### Point defects in crystals that contain arsenic: maximum shift of a host atom, outward shift of the neighbours and defect formation energy

We report the maximum shift of a host atom, outward shift of the neighbours and defect formation energy of 12 point defects in crystals that contain arsenic. The values were obtained from PBE calculations in the unnamed code.

| crystal | crystal structure | defect | max. shift of a host atom (Å) | mean outward shift of neighbours (Å) | defect formation energy (eV) |
|---|---|---|---|---|---|
| Tl3AsSe3 | R3m | Se-on-As antisite, cell of 28 atoms | 0.18 | 0.139 | 1.1 |
| AlGa5As6 | R3 | As-on-Al antisite, cell of 48 atoms | 0.13 | 0.128 | 2.1 |
| Ga3InSb2As2 | P3m1 | Sb-on-As antisite (next to 3 Ga and 1 In), +1.6% biaxial strain in the (0001) plane, cell of 32 atoms | 0.17 | 0.118 | 0.1 |
| Ga2In2AsPN2 | Pm | As-on-In antisite (site 4 of 4), cell of 24 atoms | 0.31 | 0.020 | 2.0 |
| Sn4As3P | Pm-3m | As vacancy, cell of 31 atoms | 0.01 | 0.001 | 0.9 |
| Mg3SbAs | Pmm2 | As vacancy, cell of 29 atoms | 0.21 | -0.020 | 3.1 |
| WAs2 | C2/m | As vacancy (6-fold site), cell of 35 atoms | 0.23 | -0.046 | 1.2 |
| Ga4AsP3 | Amm2 | Ga vacancy (next to 4 P), cell of 31 atoms | 0.09 | -0.073 | 4.2 |
| MnCuAs | Pnma | Cu-on-As antisite, cell of 24 atoms | 0.33 | -0.078 | 0.5 |
| TaAsBr | – | As vacancy, sheet, cell of 35 atoms | 0.38 | -0.091 | 1.2 |
| LaOs4As12 | Im-3 | Os-on-As antisite, cell of 34 atoms | 0.16 | -0.106 | 2.4 |
| Al3In3Sb2AsP3 | Pmm2 | Al vacancy (next to 3 P and 1 Sb), cell of 47 atoms | 2.20 | -0.499 | 1.8 |

The highest defect formation energy in the table belongs to the Ga vacancy in Ga4AsP3, at 4.2 eV, and the lowest defect formation energy to the Sb-on-As antisite in Ga3InSb2As2, at 0.1 eV. In this table, the defect formation energy and the outward shift of the neighbours show no clear relation.